Calculated mean nearest-neighbour distance and band gap of crystals that contain oxygen

We begin with a table of 11 crystals that contain oxygen, giving the mean nearest-neighbour distance and band gap of each as calculated with HSE06 in the program VASP.

| crystal | structure | mean nearest-neighbour distance (Å) | band gap (eV) |
|---|---|---|---|
| ZrTiO4 | I-4m2 | 1.98 | 3.8 |
| Ca3SiO | Pm-3m | 2.55 | 0.5 |
| LiLaO2 | P6_3/mmc | 1.94 | 4.6 |
| ZrHfTi2O8 | Cmmm | 1.98 | 3.7 |
| SnO2 | P6_3/mmc | 1.91 | 3.6 |
| TaBiO4 | I4_1/amd | 1.93 | 4.0 |
| InAgO2 | P6_3/mmc | 2.11 | 1.7 |
| CaIn2O4 | spinel | 2.20 | 3.6 |
| TiSiO4 | I-4m2 | 1.79 | 3.7 |
| CdO | CsCl type | 2.51 | 0.0 |
| ZrSnO4 | Pmmm | 2.08 | 3.7 |

Looking down the band gap column, the values run from 0.0 eV for CdO up to 4.6 eV for LiLaO2. Crystals with a larger mean nearest-neighbour distance tend, on the whole, to have a smaller band gap. This does not hold for every pair. Although the mean nearest-neighbour distance of ZrTiO4 (1.98 Å) is larger than that of SnO2 (1.91 Å), the band gap of ZrTiO4 is larger: 3.8 eV against 3.6 eV. The mean nearest-neighbour distance hardly distinguishes InAgO2 (2.11 Å) from ZrSnO4 (2.08 Å), yet their band gaps differ markedly, at 1.7 eV and 3.7 eV.